Listed below are 10 crystals of space group P3m1 that contain selenium with their minimum direct gap, static permittivity, refractive index and minimum optical phonon frequency, all calculated with PBEsol in VASP 6.6.1.

| crystal | minimum direct gap (eV) | static relative permittivity | long-wavelength refractive index | min. optical phonon at Γ (cm⁻¹) |
|---|---|---|---|---|
| Mg3Se2S | 2.558 | 7.07 | 2.131 | 45.6 |
| Be3CdSeS3 | 2.083 | 8.43 | 2.433 | 49.6 |
| Mg2Zn2Se3S | 1.779 | 8.52 | 2.389 | 39.8 |
| Mg5CdSe6 | 1.737 | 7.76 | 2.260 | 25.6 |
| Be3Cd3SeS5 | 1.613 | 9.30 | 2.467 | 29.4 |
| Mg4TeSe3 | 1.589 | 7.62 | 2.239 | 32.7 |
| MgZnTeSe | 1.588 | 9.26 | 2.568 | 47.0 |
| Be5CdSe6 | 1.421 | 8.49 | 2.545 | 33.4 |
| MgZn3Se4 | 1.393 | 9.46 | 2.576 | 39.3 |
| Zn3Se2S | 1.324 | 9.96 | 2.642 | 48.3 |

Refractive index and minimum direct gap tend to move in opposite directions here: where the refractive index is higher, the minimum direct gap is usually smaller. Consider Be3CdSeS3 and Mg4TeSe3. Although the refractive index of Be3CdSeS3 is higher (2.433 against 2.239), its minimum direct gap is larger: 2.083 eV against 1.589 eV. Among all entries, Mg3Se2S shows the largest minimum direct gap (2.558 eV) and Zn3Se2S the smallest (1.324 eV). Calculations of this kind do not show whether all of these crystals can be made. Some exist only on paper.